### Computed substitution energy, distance to the site's neighbours and change in volume per atom of point defects in crystals that contain nitrogen

Calculations with r2SCAN+D4, run in the unnamed code, gave the substitution energy, distance to the site's neighbours and change in volume per atom of 8 point defects in crystals that contain nitrogen, which are listed in the table.

| crystal | crystal structure | defect | substitution energy (eV) | mean distance to neighbours (Å) | change in volume (%) |
|---|---|---|---|---|---|
| GaN | zinc blende | Br-doped, cell of 32 atoms | 5.842 | 2.5466 | 6.4 |
| Zn3N2 | Ia-3 | P-doped, cell of 40 atoms | 0.161 | 2.3578 | 3.4 |
| ZnCN2 | I-42d | Hg-doped, cell of 48 atoms | 2.579 | 2.2657 | 2.1 |
| ZnSiN2 | Pna2_1 | Ag-doped, cell of 32 atoms | 3.805 | 2.2125 | 1.8 |
| AlGa3In2N6 | P3m1 | C-doped, cell of 36 atoms | 3.944 | 1.9785 | 0.7 |
| InN | wurtzite | As-doped, cell of 48 atoms | 2.078 | 1.8589 | −0.5 |
| BN | wurtzite | F-doped, cell of 72 atoms | 7.152 | 1.8326 | 1.4 |
| B3PC6N2 | P1 | O-doped, cell of 48 atoms | −0.060 | 1.7435 | 1.0 |

The change in volume per atom and the distance to the site's neighbours mostly rose together: crystals with a larger change in volume per atom generally showed a larger distance to the site's neighbours. The tendency did not hold for F-doped BN and C-doped AlGa3In2N6. Although the change in volume per atom of F-doped BN was larger (1.4 %, compared with 0.7 %), its distance to the site's neighbours came out smaller (1.8326 Å, compared with 1.9785 Å). Of the crystals in the table, Br-doped GaN had the largest change in volume per atom, at 6.4 %, and As-doped InN the smallest change in volume per atom, at −0.5 %. We considered neutral defects only, and their energies assumed that atoms were exchanged with the pure elements.